Table: minimum direct gap, formation energy and mean nearest-neighbour distance of crystals of space group R3m

Calculations with LDA in SIESTA 5.4.2 gave the minimum direct gap, formation energy and mean nearest-neighbour distance listed here. The table holds 7 crystals of space group R3m. The mean atomic mass does not depend on the method. It follows from the formula.

| crystal | minimum direct gap (eV) | formation energy (eV/atom) | mean atomic mass (u) | mean nearest-neighbour distance (Å) |
|---|---|---|---|---|
| MgAl2O4 | 4.74 | -3.3749 | 20.3 | 1.855 |
| InBN2 | 1.07 | -0.3682 | 38.4 | 1.696 |
| SrZrO2 | 0.67 | -2.7936 | 52.7 | 2.122 |
| ZnHgS2 | 0.45 | -0.5839 | 82.5 | 2.364 |
| AlIn4As3P2 | 0.27 | -0.2586 | 77.3 | 2.519 |
| Si6GeSn | 0.19 | 0.0666 | 45.0 | 2.394 |
| GeSnTeS | 0.17 | -0.3374 | 87.8 | 2.805 |

As a rule, a larger mean nearest-neighbour distance comes with a smaller minimum direct gap. The rule is not strict. MgAl2O4 and InBN2 are one exception. The mean nearest-neighbour distance of MgAl2O4 is larger (1.855 Å against 1.696 Å). But its minimum direct gap is larger (4.74 eV against 1.07 eV). GeSnTeS has the largest mean nearest-neighbour distance, at 2.805 Å. InBN2 has the smallest, at 1.696 Å.